Table of Fermi velocity, degree of spin polarisation near the Fermi level, Debye temperature and net spin moment per atom for crystals of two elements

Listed below are 8 crystals of two elements with their Fermi velocity, degree of spin polarisation near the Fermi level, Debye temperature and net spin moment per atom. All values were calculated with PBE in VASP.

| crystal | structure | mean Fermi velocity (×10⁵ m/s) | degree of spin polarisation (%) | elastic Debye temperature (K) | net moment per atom (μB) |
|---|---|---|---|---|---|
| MnCo3 | Pmmm | 1.991 | 0.44 | 529.88 | 1.2 |
| TaFe3 | Fm-3m | 3.272 | 11.35 | 388.15 | 1.3 |
| AlNi3 | Cu3Au type | 2.405 | 46.28 | 502.10 | 0.2 |
| CoCu2 | I4/mmm | 3.510 | 62.68 | 367.16 | 0.5 |
| Co3Ag | Cu3Au type | 2.965 | 75.24 | 413.15 | 1.3 |
| Ni2Pd | I4/mmm | 2.518 | 77.01 | 386.56 | 0.5 |
| NiPd | Pmmn | 2.213 | 80.08 | 338.49 | 0.5 |
| CrTe | rock salt | 6.819 | 90.53 | 250.24 | 2.0 |

The Debye temperature ranges from 250.24 K for CrTe to 529.88 K for MnCo3. A tendency can be seen for the Debye temperature to be lower where the degree of spin polarisation near the Fermi level is higher. An exception is seen with AlNi3 and TaFe3: AlNi3 has the higher degree of spin polarisation near the Fermi level (46.28 % against 11.35 %), yet its Debye temperature (502.10 K) is higher than that of TaFe3 (388.15 K).